# Calculated gap between filled and empty levels, outward shift of the neighbours and defect formation energy for point defects in crystals that contain rubidium

The 10 point defects in crystals that contain rubidium in the following table were each treated with PBEsol in GPAW 26.7.0, and the table shows the calculated gap between filled and empty levels, outward shift of the neighbours and defect formation energy.

| crystal | crystal structure | defect | gap between filled and empty levels (eV) | mean outward shift of neighbours (Å) | defect formation energy (eV) |
|---|---|---|---|---|---|
| RbKMg2F6 | P4/mmm | F vacancy (site 1 of 3), cell of 29 atoms | 0.57 | 0.005 | 6.717 |
| CsRbPdCl6 | F-43m | Rb vacancy, cell of 35 atoms | 0.00 | 0.070 | 5.453 |
| RbH | rock salt | Rb vacancy, cell of 31 atoms | 0.00 | 0.206 | 2.463 |
| RbZn4As3 | P4/mmm | Rb vacancy, cell of 31 atoms | 0.00 | -0.011 | 2.003 |
| Rb2Te | antifluorite | Rb vacancy, cell of 23 atoms | 0.00 | 0.117 | 1.198 |
| CsRbSnI6 | F-43m | Rb-on-Cs antisite, cell of 36 atoms | 0.00 | -0.020 | 0.281 |
| CsRbTeSe4 | Cm | Te-on-Se antisite (site 1 of 2), cell of 28 atoms | 0.72 | 0.049 | 0.237 |
| RbKTiCl6 | F-43m | K-on-Rb antisite, cell of 36 atoms | 2.06 | -0.023 | 0.128 |
| CsRbH2 | R-3m | Rb-on-Cs antisite, cell of 28 atoms | 2.31 | -0.088 | 0.028 |
| CsRb3H4 | Pm-3m | Cs-on-Rb antisite, cell of 32 atoms | 2.12 | 0.080 | -0.022 |

- The gap between filled and empty levels and the defect formation energy broadly move in opposite directions. A crystal with a larger gap between filled and empty levels will usually have a lower defect formation energy, though not always.
- Compare the F vacancy in RbKMg2F6 with the Rb vacancy in RbZn4As3: the F vacancy in RbKMg2F6 has the larger gap between filled and empty levels (0.57 eV against 0.00 eV) but the higher defect formation energy (6.717 eV against 2.003 eV).
- Averaged over the 3 crystals that contain hydrogen, the gap between filled and empty levels is 1.48 eV. The remaining crystals average 0.48 eV.

Each defect is neutral, and its energy is calculated with the pure elements as the source or sink of atoms.